On the Debye temperature and volume per atom of crystals of four elements

We calculated the Debye temperature and volume per atom of 13 crystals of four elements with PBEsol, using the unnamed code, and the results are given below.

```
crystal      structure  elastic Debye temperature (K)  volume per atom (Å³)
Cs3KI2Cl2       I4/mmm                         117.36                47.161
HfTi2WSi4         Pmm2                         411.51                15.291
MgCd3Se2S2        Cmm2                         211.18                25.815
TiVWSi6             P2                         687.09                13.170
Mg4HfSiO8        F-43m                         579.19                10.504
Mg2ZnCdO4        P-4m2                         386.57                12.803
Sc4Pd3PtSb4      P-43m                         313.78                20.809
Na2In3AgS6        C2/m                         305.76                20.104
NiCu2Pd3Sn2       Pmmm                         293.21                14.550
ZrHf2TiN4        I-4m2                         601.45                11.068
Sn2PbSe2S         P3m1                         243.19                26.100
AlGa2In3As6       P3m1                         273.83                25.415
ScZrTaO6        P4_2nm                         566.39                12.070
```

The Debye temperature ranged from 117.36 K for Cs3KI2Cl2 to 687.09 K for TiVWSi6. On the whole, the Debye temperature fell as the volume per atom rose, though not in every case. TiVWSi6 and Mg4HfSiO8 went against this. TiVWSi6 had the larger volume per atom, 13.170 Å³ against 10.504 Å³, but its Debye temperature, 687.09 K, was higher than the 579.19 K of Mg4HfSiO8. The mean Debye temperature was 566.68 K for the 3 crystals that contain titanium, against 329.05 K for the rest.